For 6 crystals that contain manganese, maximum atomic spin moment and band gap were computed with VASP 6.6.1 at the HSE03 level and are collected below. Geometry relaxation had been carried out with rev-vdW-DF2 before these calculations.

```
crystal,structure,max. spin moment of an atom (μB),band gap (eV)
MnCl2,R-3m,4.6,4.174
MnGeBi2Te5,P3m1,4.5,0.817
MnPS3,C2/m,4.5,2.446
MnNiP2S6,C2,4.4,1.961
MnIn2GeTe5,P3m1,4.4,0.000
MnGa2GeTe5,P3m1,4.2,0.000
```

Among the 3 crystals that contain tellurium, the mean band gap is 0.272 eV. For all others it is 2.860 eV. A larger band gap mostly goes with a larger maximum atomic spin moment, though not in every case. For MnNiP2S6 and MnGeBi2Te5, the trend is reversed: 1.961 eV against 0.817 eV in band gap, but 4.4 μB against 4.5 μB in maximum atomic spin moment, so the maximum atomic spin moment of MnNiP2S6 is smaller.